We calculated the elastic constant C13 and transverse speed of sound of 18 crystals that contain bismuth using PBEsol as implemented in VASP 6.6.1. The table below collects the values.

<table>
<tr><th>crystal</th><th>structure</th><th>C13 (GPa)</th><th>transverse speed of sound (km/s)</th></tr>
<tr><td>GaWBiO6</td><td>P312</td><td>98.5</td><td>2.76</td></tr>
<tr><td>Sc2AlBiO6</td><td>R3</td><td>96.1</td><td>3.56</td></tr>
<tr><td>Li2NbBiO6</td><td>R-3</td><td>93.4</td><td>3.56</td></tr>
<tr><td>NiBi</td><td>NiAs type</td><td>83.2</td><td>1.94</td></tr>
<tr><td>Bi2SO2</td><td>P-3m1</td><td>83.0</td><td>2.24</td></tr>
<tr><td>NbSiBi</td><td>P4/nmm</td><td>78.3</td><td>3.04</td></tr>
<tr><td>Ca2ScBiO6</td><td>R-3</td><td>76.7</td><td>3.51</td></tr>
<tr><td>ScAlBi2O6</td><td>R-3</td><td>54.2</td><td>3.11</td></tr>
<tr><td>PdBi2</td><td>I4/mmm</td><td>49.3</td><td>1.28</td></tr>
<tr><td>Ga2BiP</td><td>I-42d</td><td>43.8</td><td>2.34</td></tr>
<tr><td>YBi2ClO4</td><td>P4/mmm</td><td>32.5</td><td>2.28</td></tr>
<tr><td>Bi4Te2Se</td><td>R-3m</td><td>30.3</td><td>1.63</td></tr>
<tr><td>Ca3Bi2</td><td>P-3m1</td><td>27.4</td><td>1.65</td></tr>
<tr><td>BBiO4</td><td>I-4</td><td>23.0</td><td>1.44</td></tr>
<tr><td>Ca2BiCl</td><td>P3m1</td><td>19.3</td><td>1.48</td></tr>
<tr><td>Cs2CuBiF6</td><td>P4/mmm</td><td>17.5</td><td>1.64</td></tr>
<tr><td>NaBi</td><td>P4/mmm</td><td>14.6</td><td>1.57</td></tr>
<tr><td>LiBiF6</td><td>R-3</td><td>13.4</td><td>1.76</td></tr>
</table>

Bi2SO2 and YBi2ClO4 matched closely in transverse speed of sound, with 2.24 km/s and 2.28 km/s, while their elastic constants C13 of 83.0 GPa and 32.5 GPa were clearly apart. Broadly, the crystals with the higher transverse speeds of sound were also those with the higher elastic constants C13. A counterexample came from LiBiF6 and PdBi2: with 1.76 km/s the transverse speed of sound of LiBiF6 was higher than the 1.28 km/s of PdBi2, but its elastic constant C13 of 13.4 GPa was lower than 49.3 GPa. The comparison of ScAlBi2O6 with NiBi turned up a further case. The transverse speed of sound of ScAlBi2O6 was higher (3.11 km/s versus 1.94 km/s), and yet the elastic constant C13 of ScAlBi2O6 was lower (54.2 GPa versus 83.2 GPa).